Ionisation energy, minimum direct gap and electron affinity of films that contain aluminium

The following table contains calculated ionisation energy, minimum direct gap and electron affinity for 10 films that contain aluminium. All calculations used HSE06 and were run in VASP. The crystal structures had previously been relaxed with PBEsol.

| crystal | crystal structure | film | ionisation energy (eV) | minimum direct gap (eV) | electron affinity (eV) |
|---|---|---|---|---|---|
| AlGa2In2P5(010) | Imm2 | 6.0 Å | 5.6 | 1.331 | 4.778 |
| Al4SbAs3(10-10) | – | 14 Å, Sb at the surface | 4.8 | 1.471 | 3.539 |
| Al2SbAs(110) | – | 8 Å, Sb at the surface | 5.2 | 1.625 | 4.039 |
| Al2GaAs3(100) | I-4m2 | 10.1 Å | 5.6 | 1.893 | 4.269 |
| Al3Sb2P(110) | Cmc2_1 | 12.5 Å | 5.6 | 1.945 | 3.700 |
| Al2PN(11-20) | P3m1 | 8.6 Å | 5.5 | 1.954 | 3.545 |
| Al2TeC(11-20) | R3m | 3.6 Å | 5.5 | 2.375 | 3.252 |
| ZnAlPS(11-20) | – | 13 Å, P at the surface | 6.4 | 2.830 | 3.824 |
| AlBN2(11-20) | P3m1 | 8.6 Å | 5.9 | 3.850 | 2.076 |
| AlGaSi2O7(001) | – | 9 Å, Ga at the surface | 7.9 | 5.768 | 2.177 |

- There is a broad tendency for the ionisation energy to increase with the minimum direct gap: entries with a larger minimum direct gap mostly show a higher ionisation energy.
- A comparison of Al2PN(11-20) and AlGa2In2P5(010) runs against this tendency. Al2PN(11-20) has the larger minimum direct gap of the two (1.954 eV against 1.331 eV), while its ionisation energy (5.5 eV) is lower than that of AlGa2In2P5(010) (5.6 eV).
- Al2TeC(11-20) and Al2GaAs3(100) also run counter to the trend: although the minimum direct gap of Al2TeC(11-20) is larger (2.375 eV compared with 1.893 eV), its ionisation energy, at 5.5 eV, is lower than that of Al2GaAs3(100), at 5.6 eV.
- Across the table, the ionisation energy is highest for AlGaSi2O7(001) (7.9 eV) and lowest for Al4SbAs3(10-10) (4.8 eV).
- The 3 crystals that contain antimony have a mean ionisation energy of 5.2 eV, compared with 6.1 eV for the remainder.